# Calculated volume per atom and birefringence of crystals of space group R-3

This table holds calculated volume per atom and birefringence for 7 crystals of space group R-3. I ran the calculations in VASP 6.6.1 at the PBE level. PBE usually gives volumes slightly larger than measured, and so densities slightly too low.

```
crystal      volume per atom (Å³)  birefringence, extraordinary less ordinary index
Li8TiO6                      8.44                                            0.0298
Li8HfO6                      8.99                                            0.0257
Li8ZrO6                      9.09                                            0.0289
MgSnB2O6                     9.94                                           -0.1565
MgHfO3                      11.69                                           -0.1464
LiSbO3                      11.86                                           -0.2153
Cs8BaPbBr12                 46.70                                            0.0128
```

The birefringence of Li8TiO6, 0.0298, is the highest in the table, and that of LiSbO3, -0.2153, is the lowest. I find that a larger volume per atom usually goes with a lower birefringence here. I note Cs8BaPbBr12 and MgSnB2O6 as one departure from the rule. The volume per atom of Cs8BaPbBr12 (46.70 Å³) is larger than that of MgSnB2O6 (9.94 Å³), and still its birefringence, 0.0128, is higher than -0.1565. Down the group, each replacement lowers the birefringence: Li8TiO6 0.0298, Li8ZrO6 0.0289, Li8HfO6 0.0257.